## Computed change in volume per atom, distance to the site's neighbours, maximum atomic spin moment and maximum gap near the Fermi level in germanium-doped crystals

This table summarizes calculated values of change in volume per atom, distance to the site's neighbours, maximum atomic spin moment and maximum gap near the Fermi level for 10 germanium-doped crystals. Each value comes from PBE, as implemented in VASP.

| crystal | crystal structure | defect | change in volume (%) | mean distance to neighbours (Å) | max. spin moment of an atom (μB) | max. gap near the Fermi level (eV) |
|---|---|---|---|---|---|---|
| RbNa2BO3 | Pmmn | Ge-doped, cell of 28 atoms | 6.155 | 1.79 | 0.224 | 1.71 |
| AlTlF4 | I4/mcm | Ge-doped, cell of 24 atoms | 5.734 | 2.00 | 0.392 | 2.49 |
| GaPO4 | I-4 | Ge-doped, cell of 30 atoms | 3.322 | 1.76 | 0.173 | 4.27 |
| LiPF6 | R-3 | Ge-doped, +3% biaxial strain in the (0001) plane, cell of 32 atoms | 2.499 | 1.82 | 0.105 | 6.72 |
| ZrCdB2O6 | R-3 | Ge-doped, cell of 40 atoms | 2.418 | 1.81 | 0.323 | 1.96 |
| Cr2SiO4 | Fddd | Ge-doped, cell of 28 atoms | 1.911 | 1.77 | 3.206 | 1.62 |
| AlGaO3 | R3 | Ge-doped, cell of 40 atoms | 1.271 | 2.09 | 0.307 | 2.74 |
| Mg3P2 | Ia-3 | Ge-doped, cell of 40 atoms | 1.040 | 2.68 | 0.225 | 0.85 |
| Li2NbMn3O8 | C2/m | Ge-doped, cell of 28 atoms | 0.640 | 1.97 | 3.896 | 0.85 |
| Ba3SrNb2O9 | P-3m1 | Ge-doped, cell of 30 atoms | -2.135 | 1.87 | 0.191 | 2.85 |

The maximum gap near the Fermi level and the maximum atomic spin moment broadly move in opposite directions: where the maximum gap near the Fermi level is larger, the maximum atomic spin moment is usually smaller. Among the departures from this tendency is Ge-doped AlTlF4. Its maximum gap near the Fermi level of 2.49 eV exceeds the 0.85 eV of Ge-doped Mg3P2, whereas its maximum atomic spin moment (0.392 μB) is larger than the 0.225 μB found for Ge-doped Mg3P2. Averaged over the 3 crystals that contain phosphorus, the maximum gap near the Fermi level is 3.95 eV, while the remaining crystals average 2.03 eV.